The table lists the defect formation energy and density of states near the Fermi level of 8 tin vacancies, calculated with PBE in the unnamed plane-wave code.

```
crystal,crystal structure,defect,defect formation energy (eV),DOS within 0.4 eV of the Fermi level (states/eV per atom)
SnGeSiC,R3m,"Sn vacancy, cell of 27 atoms",3.4,0.251
Si2GeSnC2,P3m1,"Sn vacancy, cell of 23 atoms",3.6,0.253
Ge7Sn,P-43m,"Sn vacancy, cell of 31 atoms",2.5,0.261
GeSn,Pmma,"Sn vacancy, cell of 31 atoms",1.6,0.270
Ge2Sn3,R-3m,"Sn vacancy (next to 4 Sn), cell of 29 atoms",1.2,0.276
Si5Ge3Sn6,Cm,"Sn vacancy (site 6 of 6), cell of 27 atoms",0.9,0.280
SiGe2Sn,Pm,"Sn vacancy (site 1 of 3), cell of 23 atoms",2.0,0.281
ZrSnTe4,–,"Sn vacancy, sheet, cell of 35 atoms",1.3,0.352
```

Where the density of states near the Fermi level is higher, the defect formation energy is mostly lower. Compare the Sn vacancy in SiGe2Sn with the Sn vacancy in Ge2Sn3: density of states near the Fermi level 0.281 states/eV per atom against 0.276 states/eV per atom, defect formation energy 2.0 eV against 1.2 eV. The density of states near the Fermi level of the Sn vacancy in SiGe2Sn is higher, yet its defect formation energy is higher. One more exception: for the Sn vacancy in ZrSnTe4 the density of states near the Fermi level is higher than for the Sn vacancy in Si5Ge3Sn6, 0.352 states/eV per atom compared with 0.280 states/eV per atom, but the defect formation energy is higher, 1.3 eV compared with 0.9 eV. Defect formation energy ranges from 0.9 eV for the Sn vacancy in Si5Ge3Sn6 to 3.6 eV for the Sn vacancy in Si2GeSnC2.

The defects are neutral, and their energies refer to atoms exchanged with the pure elements.